Values of volume per atom and shear modulus calculated for crystals of space group Cm

Calculations with PET-MAD-S 1.6, carried out in UPET 0.3.1, provided the volume per atom and shear modulus of the 17 crystals of space group Cm given in the table. Mean atomic masses were obtained from the chemical formulas rather than from the calculations.

```
crystal	mean atomic mass (u)	volume per atom (Å³)	shear modulus (GPa)
TaAsP	95.6	16.98	88.24
Ga5InN6	45.6	12.03	96.88
Ga6PN5	43.3	12.62	89.15
Ta2W3CN4	98.1	10.47	167.07
Zr3HfSi4C8	41.3	12.75	51.74
TaW2Mo2	148.1	16.21	100.44
Mg6SbAs3	49.2	22.60	23.21
Cs2LiGaHF5	43.8	16.93	11.96
Ba2Ti2N3F3	46.9	14.46	52.24
YSc2AlN4	32.7	11.43	111.74
Ti2VMoN4	37.3	9.45	142.58
HfW2MoSi5	86.9	14.56	92.82
Mg3Zn2Cd4Se9	75.8	26.52	18.78
ScIn5N6	58.6	15.41	53.18
Si2Ge3Sn	65.5	23.71	37.51
AlGaIn3Sb4As	100.3	31.04	24.45
AlGaIn4As6	83.8	26.46	29.77
```

The shear modulus is highest for Ta2W3CN4 (167.07 GPa) and lowest for Cs2LiGaHF5 (11.96 GPa). The volumes per atom and shear moduli in the table are broadly anticorrelated: crystals with a larger volume per atom mostly show a lower shear modulus. An exception to this trend is TaW2Mo2: its volume per atom is larger than that of Zr3HfSi4C8 (16.21 Å³ vs 12.75 Å³), yet its shear modulus is higher (100.44 GPa vs 51.74 GPa).

No conclusion about the synthesis of all of these crystals can be drawn from calculations of this type, and some of them have been described only on paper.